Table of densities: crystals of space group Pnma

For 13 crystals of space group Pnma, the densities given here were computed at the PBEsol level using the unnamed plane-wave code. The mean atomic mass requires no calculation beyond the chemical formula of each crystal.

| crystal | density (g/cm³) | mean atomic mass (u) |
|---|---|---|
| IrGe | 14.26 | 132 |
| PtGe | 13.74 | 134 |
| Ga2Au | 10.63 | 112 |
| Bi | 10.57 | 209 |
| Ru2Si | 9.91 | 77 |
| MnNiGe | 8.30 | 62 |
| ZrGe | 7.42 | 82 |
| Bi2S3 | 7.04 | 103 |
| GeSe | 5.72 | 76 |
| Ti2O3 | 5.40 | 29 |
| SnS | 5.35 | 75 |
| BaZrS3 | 4.45 | 65 |
| AlO2 | 3.07 | 20 |

Of all entries, IrGe shows the highest density (14.26 g/cm³). At the other end stands AlO2, with 3.07 g/cm³. A higher density usually goes with a higher mean atomic mass in this table.

One departure concerns MnNiGe and GeSe. The density is 8.30 g/cm³ for MnNiGe and 5.72 g/cm³ for GeSe, while the mean atomic mass is 62 u and 76 u respectively, so the mean atomic mass of MnNiGe is lower despite the higher density. The atoms of GeSe occupy more space than those of MnNiGe (22.00 Å³ against 12.42 Å³ per atom). This outweighs their greater mass and makes GeSe the less dense crystal, since density is the mean atomic mass divided by the volume per atom. Likewise, IrGe has a higher density than Bi (14.26 g/cm³ and 10.57 g/cm³, respectively), but a lower mean atomic mass (132 u and 209 u). The lower density of Bi compared with IrGe, despite its heavier atoms, follows from the volume per atom: 32.82 Å³ for Bi against 15.42 Å³ for IrGe. As density equals mean atomic mass over volume per atom, this fully explains the result. Although their densities are almost equal, at 10.63 g/cm³ and 10.57 g/cm³, Ga2Au and Bi differ markedly in mean atomic mass: 112 u against 209 u. The 3 crystals that contain sulfur have a mean density of 5.61 g/cm³, compared with 8.90 g/cm³ for the others.